**Current results on density of states near the Fermi level and defect formation energy for niobium vacancies**

This report covers 12 niobium vacancies. For each of them I calculated the density of states near the Fermi level and defect formation energy with r2SCAN+D3(BJ) in VASP, and the table gives the values.

```json
[
  {"crystal": "NbSnS4", "crystal structure": "P3m1", "defect": "Nb vacancy, cell of 23 atoms", "DOS within 0.4 eV of the Fermi level (states/eV per atom)": 0.18, "defect formation energy (eV)": 4.81},
  {"crystal": "Nb2Se3S", "crystal structure": "P3m1", "defect": "Nb vacancy (next to 6 Se), cell of 23 atoms", "DOS within 0.4 eV of the Fermi level (states/eV per atom)": 0.54, "defect formation energy (eV)": 4.58},
  {"crystal": "Nb2ReMoS8", "crystal structure": "Pmm2", "defect": "Nb vacancy (site 2 of 2), cell of 23 atoms", "DOS within 0.4 eV of the Fermi level (states/eV per atom)": 0.54, "defect formation energy (eV)": 7.94},
  {"crystal": "Nb2WMoSe8", "crystal structure": "Pmm2", "defect": "Nb vacancy (site 1 of 2), cell of 23 atoms", "DOS within 0.4 eV of the Fermi level (states/eV per atom)": 0.40, "defect formation energy (eV)": 5.30},
  {"crystal": "Nb2Sn2SeS7", "crystal structure": "P3m1", "defect": "Nb vacancy (next to 3 S and 3 Se), cell of 35 atoms", "DOS within 0.4 eV of the Fermi level (states/eV per atom)": 0.26, "defect formation energy (eV)": 4.42},
  {"crystal": "NbWS4", "crystal structure": "P-6m2", "defect": "Nb vacancy, cell of 23 atoms", "DOS within 0.4 eV of the Fermi level (states/eV per atom)": 0.27, "defect formation energy (eV)": 6.01},
  {"crystal": "NbMoSe2S2", "crystal structure": "P3m1", "defect": "Nb vacancy, cell of 23 atoms", "DOS within 0.4 eV of the Fermi level (states/eV per atom)": 0.24, "defect formation energy (eV)": 4.92},
  {"crystal": "NbWSe3S", "crystal structure": "P3m1", "defect": "Nb vacancy, cell of 23 atoms", "DOS within 0.4 eV of the Fermi level (states/eV per atom)": 0.28, "defect formation energy (eV)": 5.03},
  {"crystal": "TiNbS4", "crystal structure": "P-6m2", "defect": "Nb vacancy, cell of 23 atoms", "DOS within 0.4 eV of the Fermi level (states/eV per atom)": 0.43, "defect formation energy (eV)": 6.20},
  {"crystal": "NbSe2", "crystal structure": "P6_3/mmc", "defect": "Nb vacancy, cell of 23 atoms", "DOS within 0.4 eV of the Fermi level (states/eV per atom)": 0.58, "defect formation energy (eV)": 1.65},
  {"crystal": "TiNb2PtS8", "crystal structure": "P3m1", "defect": "Nb vacancy (site 1 of 2), cell of 35 atoms", "DOS within 0.4 eV of the Fermi level (states/eV per atom)": 0.39, "defect formation energy (eV)": 5.59},
  {"crystal": "NbWSe4", "crystal structure": "P-6m2", "defect": "Nb vacancy, cell of 53 atoms", "DOS within 0.4 eV of the Fermi level (states/eV per atom)": 0.32, "defect formation energy (eV)": 4.88}
]
```

I looked for a trend between defect formation energy and density of states near the Fermi level but found none that is clear in these data. The Nb vacancy in NbSe2 comes out with the highest density of states near the Fermi level in the table, 0.58 states/eV per atom, while the lowest density of states near the Fermi level, 0.18 states/eV per atom, belongs to the Nb vacancy in NbSnS4. I treat the defects as neutral, with energies for atoms exchanged with the pure elements.